Elastic constant C33 and Debye temperature across crystals of space group P4/mmm

This table holds elastic constant C33 and Debye temperature for 16 crystals of space group P4/mmm. The values come from PBEsol calculations in GPAW.

| crystal | C33 (GPa) | elastic Debye temperature (K) |
|---|---|---|
| Sr2TiPbO6 | 287.4 | 496.3 |
| InAuSn2 | 71.1 | 122.8 |
| Sc5InN6 | 381.5 | 787.7 |
| Cs2TaNbO6 | 368.6 | 552.7 |
| KNaH2 | 39.4 | 388.6 |
| ZrHfCN | 594.8 | 628.2 |
| SnPb3Te3Se | 129.0 | 197.3 |
| ZrMoN2 | 630.4 | 595.1 |
| Cs2CuSbF6 | 16.8 | 206.0 |
| RbMg4As2P | 41.7 | 269.5 |
| BaZrSeO2 | 175.1 | 402.6 |
| SrCrO2 | 131.7 | 495.1 |
| Al3Ag | 169.7 | 392.1 |
| Ba2SbF | 62.6 | 216.4 |
| KLaZr2O6 | 347.1 | 550.9 |
| CoNi | 350.9 | 548.9 |

The Debye temperature is highest for Sc5InN6 (787.7 K) and lowest for InAuSn2 (122.8 K). Crystals with a higher Debye temperature mostly have a higher elastic constant C33. One exception: KNaH2 has a higher Debye temperature than SnPb3Te3Se (388.6 K against 197.3 K), while its elastic constant C33 is lower (39.4 GPa against 129.0 GPa).